Calculations with SevenNet-0 in SevenNet yield the outward shift of the neighbours, defect formation energy and maximum shift of a host atom of the 8 zinc vacancies in the table.

| crystal | crystal structure | defect | mean outward shift of neighbours (Å) | defect formation energy (eV) | max. shift of a host atom (Å) |
|---|---|---|---|---|---|
| Zn | hcp | Zn vacancy, cell of 35 atoms | -0.07 | 0.3 | 0.12 |
| LiZn2Ru | Heusler | Zn vacancy, cell of 31 atoms | -0.11 | 1.9 | 0.34 |
| Zn2Hg2SeS3 | P3m1 | Zn vacancy (site 2 of 2), cell of 31 atoms | -0.01 | 2.9 | 0.23 |
| Zn6Cd2SeS7 | P3m1 | Zn vacancy (site 3 of 6), cell of 47 atoms | 0.02 | 3.3 | 0.13 |
| ZnS | P6_3mc | Zn vacancy (site 3 of 3), cell of 35 atoms | -0.06 | 3.4 | 0.11 |
| Mg2ZnCdO4 | P3m1 | Zn vacancy, cell of 31 atoms | 0.27 | 5.3 | 0.38 |
| MgZnO2 | Pmn2_1 | Zn vacancy, +2% biaxial strain in the (001) plane, cell of 31 atoms | 0.31 | 5.5 | 0.39 |
| MgZn3F8 | Immm | Zn vacancy (site 1 of 2), cell of 35 atoms | 0.16 | 7.3 | 0.21 |

No crystal in the table exceeds the defect formation energy of the Zn vacancy in MgZn3F8 (7.3 eV), and none falls below that of the Zn vacancy in Zn (0.3 eV). Crystals with a larger outward shift of the neighbours tend to have a higher defect formation energy as well. The tendency does not hold for the Zn vacancy in Zn and the Zn vacancy in LiZn2Ru: the outward shift of the neighbours of the Zn vacancy in Zn is larger (-0.07 Å against -0.11 Å), but its defect formation energy, 0.3 eV, is lower than that of the Zn vacancy in LiZn2Ru, 1.9 eV. Among the crystals, 3 contain magnesium. Their mean defect formation energy is 6.0 eV, that of the others 2.4 eV.

All defects are taken as neutral, with energies for atoms exchanged with the pure elements.